**Crystals that contain cadmium, calculated effective hole mass, formation energy, minimum direct gap and effective electron mass**

Calculated effective hole mass, formation energy, minimum direct gap and effective electron mass of 6 crystals that contain cadmium (PBE, VASP).

| crystal | structure | hole mass (mₑ) | formation energy (eV/atom) | minimum direct gap (eV) | electron mass (mₑ) |
|---|---|---|---|---|---|
| Cd2Sb2O7 | C2/m | 2.1 | -1.2188 | 1.393 | 0.2 |
| MgZn2Cd2O5 | R3m | 0.3 | -1.4590 | 0.296 | 0.1 |
| Mg3Cd2TeS4 | R3m | 0.3 | -1.0042 | 0.362 | 0.2 |
| Zn4CdSe5 | I-4m2 | 0.2 | -0.6813 | 0.926 | 0.1 |
| Cd6Te5Se | P31m | 0.2 | -0.4780 | 0.530 | 0.1 |
| CdSe | zinc blende | 0.1 | -0.6227 | 0.487 | 0.1 |

At -0.4780 eV/atom, the formation energy of Cd6Te5Se is the highest formation energy in the table. At -1.4590 eV/atom, that of MgZn2Cd2O5 is the lowest formation energy. A higher formation energy tends to go with a smaller effective hole mass, with some exceptions. The trend does not hold for Cd2Sb2O7 and MgZn2Cd2O5. Cd2Sb2O7 has the higher formation energy, -1.2188 eV/atom against -1.4590 eV/atom, but its effective hole mass is larger, 2.1 mₑ against 0.3 mₑ. The mean formation energy is -0.5940 eV/atom among the 3 crystals that contain selenium and -1.2273 eV/atom among the others.